# Results for crystals of space group P2/m: band gap and minimum optical phonon frequency

Below are the band gap and minimum optical phonon frequency of 11 crystals of space group P2/m, all calculated with r2SCAN using the unnamed plane-wave code.

```
crystal,band gap (eV),min. optical phonon at Γ (cm⁻¹)
TiTaNb2C4,0.00,120
WMo3,0.00,139
ScVMo2,0.00,114
ZrHf3Se8,0.34,49
Si3Ge,0.67,89
ZrHf3S8,0.85,55
La4N3F3,1.29,-76
LiLaZrTiO6,2.41,-255
KLaZrTiO6,2.60,-248
ZrHf3O8,4.33,80
LuYF6,7.53,-31
```

The minimum optical phonon frequency and the band gap tend to move in opposite directions in this set. An exception to this is ZrHf3O8. Its minimum optical phonon frequency (80 cm⁻¹) is higher than that of La4N3F3 (-76 cm⁻¹), yet its band gap (4.33 eV) is larger than the 1.29 eV of La4N3F3. Along ZrHf3O8 80 cm⁻¹, ZrHf3S8 55 cm⁻¹, ZrHf3Se8 49 cm⁻¹, where one element moves down its group, the minimum optical phonon frequency falls step by step. In this set, WMo3 has the highest minimum optical phonon frequency and LiLaZrTiO6 the lowest minimum optical phonon frequency, with values of 139 cm⁻¹ and -255 cm⁻¹.

Where the table shows a negative frequency, I read it as an imaginary one. It tells me that the structure, as built, is not stable. These results say nothing about whether every crystal here can be made. Some are known only from calculations.